**Crystals that contain zirconium: band gap and effective electron mass**

We calculated the band gap and effective electron mass of 12 crystals that contain zirconium. The method was TASK. The calculations ran in GPAW 26.7.0. Before these calculations, all structures were relaxed with PBEsol. The mean atomic mass comes from the formula alone. No calculation was needed for it.

| crystal | band gap (eV) | mean atomic mass (u) | electron mass (mₑ) |
|---|---|---|---|
| ZrCoAs (half-Heusler) | 1.531 | 75 | 2.01 |
| ZrCoSb (half-Heusler) | 1.386 | 91 | 1.82 |
| ZrO2 (P2_1/c) | 4.873 | 41 | 1.48 |
| ZrCoBi (half-Heusler) | 1.306 | 120 | 1.26 |
| ZrHfSiGeO8 (Pm) | 3.834 | 42 | 0.61 |
| CaZrO3 (cubic perovskite) | 4.657 | 36 | 0.55 |
| Sr2ZrHfO6 (P4/mmm) | 4.801 | 54 | 0.55 |
| SrZrO3 (cubic perovskite) | 4.668 | 45 | 0.53 |
| BaZrO3 (cubic perovskite) | 4.437 | 55 | 0.52 |
| ZrGeO4 (Cmmm) | 2.642 | 38 | 0.42 |
| Ba2ZrPbO6 (Fm-3m) | 3.121 | 67 | 0.36 |
| PbZrO3 (cubic perovskite) | 3.766 | 69 | 0.32 |

No crystal in the table has an effective electron mass above that of ZrCoAs, which is 2.01 mₑ. No crystal has one below that of PbZrO3, which is 0.32 mₑ. For these crystals, knowing the effective electron mass does not help to guess the mean atomic mass. The series CaZrO3 0.55 mₑ, SrZrO3 0.53 mₑ, BaZrO3 0.52 mₑ replaces one element by the next one down the group. Each step lowers the effective electron mass.